## Volume per atom and basal-plane Drude plasma energy of crystals of space group P-3m1

Below are the volume per atom and basal-plane Drude plasma energy of 17 crystals of space group P-3m1. They were calculated with the unnamed code, using r2SCAN.

| crystal | volume per atom (Å³) | basal-plane Drude plasma energy (eV) |
|---|---|---|
| Ta3C2 | 12.80 | 4.66 |
| YAl2Si2 | 20.02 | 5.68 |
| LaAl2Ge2 | 22.50 | 5.20 |
| Zr2WN3 | 11.32 | 7.24 |
| In3Pd2 | 19.97 | 6.20 |
| In2Au2Sn | 23.78 | 8.34 |
| CuRh | 12.84 | 6.68 |
| ZrTi | 20.39 | 3.75 |
| RuMo | 14.65 | 7.31 |
| TiTaN2 | 10.29 | 5.38 |
| In3Pt2 | 20.11 | 5.88 |
| In3Ni2 | 17.60 | 5.53 |
| Pd3Si2 | 14.98 | 7.00 |
| Ir3Si2 | 14.10 | 6.81 |
| Ga3Ag2 | 18.68 | 7.74 |
| Zr2NbCN2 | 11.90 | 6.04 |
| Al3NiRh2 | 12.83 | 5.48 |

No clear relation between volume per atom and basal-plane Drude plasma energy was seen in this table. The volume per atom of YAl2Si2 (20.02 Å³) was close to that of ZrTi (20.39 Å³). Their basal-plane Drude plasma energy, however, was clearly different, at 5.68 eV and 3.75 eV.